The lattice parameter c and volume per atom of 8 crystals with the rutile structure were calculated with SCAN+rVV10 in VASP and are listed below.

| crystal | c (Å) | volume per atom (Å³) |
|---|---|---|
| TiO2 | 2.957 | 10.36 |
| CS2 | 5.786 | 25.89 |
| Se2C | 5.780 | 30.08 |
| IrO2 | 3.164 | 10.56 |
| WO2 | 2.666 | 10.96 |
| PbO2 | 3.414 | 14.01 |
| RuO2 | 3.113 | 10.33 |
| Te2C | 5.983 | 35.52 |

Range of the volume per atom: from 10.33 Å³ for RuO2 to 35.52 Å³ for Te2C. In most cases, the crystal with the larger lattice parameter c also has the larger volume per atom. Counterexample: RuO2 and WO2. Lattice parameter c: 3.113 Å and 2.666 Å. Volume per atom: 10.33 Å³ and 10.96 Å³. So RuO2 has the larger lattice parameter c and yet the smaller volume per atom.